Calculated isotopically pure lattice thermal conductivity at 300 K and volume per atom of crystals of space group I-4m2

For 9 crystals of space group I-4m2, the isotopically pure lattice thermal conductivity at 300 K and volume per atom were calculated in UPET with PET-OMat-S. The results are tabulated here. Mean atomic mass is taken from the formula, not from the calculations.

| crystal | lattice thermal conductivity at 300 K, single isotopes (W/(m K)) | mean atomic mass (u) | volume per atom (Å³) |
|---|---|---|---|
| Al2BN3 | 38.70 | 18 | 8.987 |
| B3SbP2 | 167.66 | 36 | 13.754 |
| Ga3P2N | 28.21 | 48 | 17.476 |
| Al2BAs3 | 39.72 | 48 | 20.191 |
| Zn2CdS3 | 13.54 | 57 | 22.047 |
| AlGa2In2As5 | 14.98 | 77 | 25.974 |
| MgZn2Te3 | 11.52 | 90 | 31.192 |
| AlGa2In2Sb5 | 9.74 | 100 | 32.581 |
| Ga5In3Sb8 | 8.83 | 104 | 32.437 |

Ga5In3Sb8 sits at the bottom in isotopically pure lattice thermal conductivity at 300 K with 8.83 W/(m K). B3SbP2 sits at the top with 167.66 W/(m K). A higher mean atomic mass mostly goes with a lower isotopically pure lattice thermal conductivity at 300 K in this table. B3SbP2 runs against this: its mean atomic mass is higher than that of Al2BN3 (36 u against 18 u), yet its isotopically pure lattice thermal conductivity at 300 K is higher (167.66 W/(m K) against 38.70 W/(m K)).